Crystals of space group Pmm2: calculated Fermi velocity, formation energy and degree of spin polarisation near the Fermi level

Using the unnamed code with PBE, we calculated the Fermi velocity, formation energy and degree of spin polarisation near the Fermi level of 6 crystals of space group Pmm2, and the results are collected in the table. Calculations of this kind do not show whether all of these crystals can be made. Some exist only on paper.

```
crystal   mean Fermi velocity (×10⁵ m/s)  formation energy (eV/atom)  degree of spin polarisation (%)
MnCuAuPt                             7.5                      −0.201                                3
CuAuPtRu                             2.5                       0.144                                9
CoCuAuPt                             2.8                       0.005                               70
FeCuAuPt                             3.8                      −0.077                               63
Co2NiMo                              2.4                       0.052                               21
CoNiSn2                              3.0                       0.048                               52
```

CuAuPtRu has the highest formation energy in the table, at 0.144 eV/atom, and MnCuAuPt the lowest, at −0.201 eV/atom. In general, a higher formation energy goes with a lower Fermi velocity in this table. CuAuPtRu and Co2NiMo run against this tendency: CuAuPtRu has the higher formation energy of the two (0.144 eV/atom against 0.052 eV/atom), yet its Fermi velocity is higher (2.5 ×10⁵ m/s against 2.4 ×10⁵ m/s).